Using PET-OMat-S in UPET 0.3.1, we obtained the transverse speed of sound, elastic constant C33 and bulk modulus of 16 crystals of three elements. The table shows them.

```
crystal    structure  transverse speed of sound (km/s)  C33 (GPa)  bulk modulus (GPa)
AlGa5N6           R3                               4.6      366.5                 172
CrCoO3           R32                               4.6      309.6                 202
PtSnS4         P-4m2                               2.3       68.1                  44
CeHfN2        P4/mmm                               3.1      388.0                 196
ZnGeN2          P3m1                               3.7      309.1                 142
Li2AgN        P4/mmm                               2.5      193.8                  48
ZrV2N3         P-3m1                               4.2      399.4                 233
FeNiGe2       P6/mmm                               3.0      239.2                 130
Ta3NbAl8        P3m1                               3.2      233.2                 138
TiNb3Co8       P-4m2                               3.5      319.3                 200
GeSn3C2       P6_3mc                               2.4      133.4                  74
Co3Pd2Pt2     I4/mmm                               2.3      237.0                 192
TaFe6Si6      P6/mmm                               3.5      345.6                 183
MnSnO3           R3c                               3.4      200.9                 152
TaAl10W         P312                               4.0      238.5                 112
V2PSe          P-6m2                               3.9      264.7                 136
```

- The bulk modulus ranges from 44 GPa for PtSnS4 to 233 GPa for ZrV2N3.
- The bulk modulus largely follows the elastic constant C33. Crystals with a higher elastic constant C33 mostly show a higher bulk modulus.
- Compare ZnGeN2 with Co3Pd2Pt2. The elastic constant C33 of ZnGeN2 is higher, at 309.1 GPa against 237.0 GPa. But its bulk modulus is lower, at 142 GPa against 192 GPa.
- Likewise, FeNiGe2 has a higher elastic constant C33 than MnSnO3 (239.2 GPa vs. 200.9 GPa) but a lower bulk modulus (130 GPa vs. 152 GPa).